Computed bulk modulus, formation energy, minimum optical phonon frequency and Poisson's ratio for a set of crystals that contain titanium

The table below lists the bulk modulus, formation energy, minimum optical phonon frequency and Poisson's ratio of 6 crystals that contain titanium. All values were calculated with MACE-MPA-0+D3(BJ) in MACE.

| crystal | bulk modulus (GPa) | formation energy (eV/atom) | min. optical phonon at Γ (cm⁻¹) | Poisson's ratio |
|---|---|---|---|---|
| Ba2Ti3PbO9 (P-3m1) | 180 | -3.05 | -176 | 0.26 |
| TiSiO4 (F-43m) | 106 | -2.98 | -76 | 0.39 |
| La2TiBiO6 (R3) | 88 | -2.95 | 59 | 0.36 |
| ZrTi2S6 (P-3m1) | 43 | -1.45 | 22 | 0.26 |
| HfTiAs2Br2 (Pm) | 31 | -0.90 | 77 | 0.25 |
| TiNiGe (half-Heusler) | 149 | -0.66 | 235 | 0.30 |

The formation energy ranges from -3.05 eV/atom for Ba2Ti3PbO9 to -0.66 eV/atom for TiNiGe. The table suggests a connection between minimum optical phonon frequency and formation energy. Crystals with a higher minimum optical phonon frequency usually show a higher formation energy as well. The tendency does not hold for every pair. Compare La2TiBiO6 and ZrTi2S6: La2TiBiO6 has the higher minimum optical phonon frequency (59 cm⁻¹ against 22 cm⁻¹), while its formation energy is lower (-2.95 eV/atom against -1.45 eV/atom).

The table lists phonon frequencies, and by convention an imaginary frequency is written as a negative number. When one appears, we conclude that the structure, in this form, is not stable.